Overview of reflectance at 589 nm and mean nearest-neighbour distance in crystals of space group P4/mmm

The values of reflectance at 589 nm and mean nearest-neighbour distance shown here for 10 crystals of space group P4/mmm come from r2SCAN calculations carried out in VASP. The mean atomic mass depends only on the formula, so it is not an outcome of the calculations.

| crystal | reflectance at 589 nm (%) | mean atomic mass (u) | mean nearest-neighbour distance (Å) |
|---|---|---|---|
| Ca2ZrTiO6 | 15.4 | 31.52 | 2.113 |
| TaRuPb2O6 | 24.9 | 79.24 | 2.128 |
| Sr2ZrTiO6 | 15.6 | 41.03 | 2.151 |
| Ba2ZrHfO6 | 13.2 | 64.04 | 2.259 |
| CaMg2AsN | 29.8 | 35.52 | 2.345 |
| RuSi2 | 34.5 | 52.41 | 2.377 |
| FeNi6Sn | 69.7 | 65.84 | 2.500 |
| MnNi6Sn | 62.1 | 65.73 | 2.522 |
| CsCd4AsN2 | 32.4 | 85.69 | 2.565 |
| TaAg3 | 58.8 | 126.14 | 2.774 |

The reflectance at 589 nm is highest for FeNi6Sn and lowest for Ba2ZrHfO6, at 69.7 % and 13.2 % respectively. Broadly speaking, crystals whose mean nearest-neighbour distance is larger mostly have a higher reflectance at 589 nm too. One exception is Ba2ZrHfO6 against TaRuPb2O6: Ba2ZrHfO6 has the larger mean nearest-neighbour distance (2.259 Å against 2.128 Å), yet its reflectance at 589 nm is lower, at 13.2 % compared with 24.9 %. The 4 crystals that contain oxygen have a mean reflectance at 589 nm of 17.3 %, compared with 47.9 % for the rest.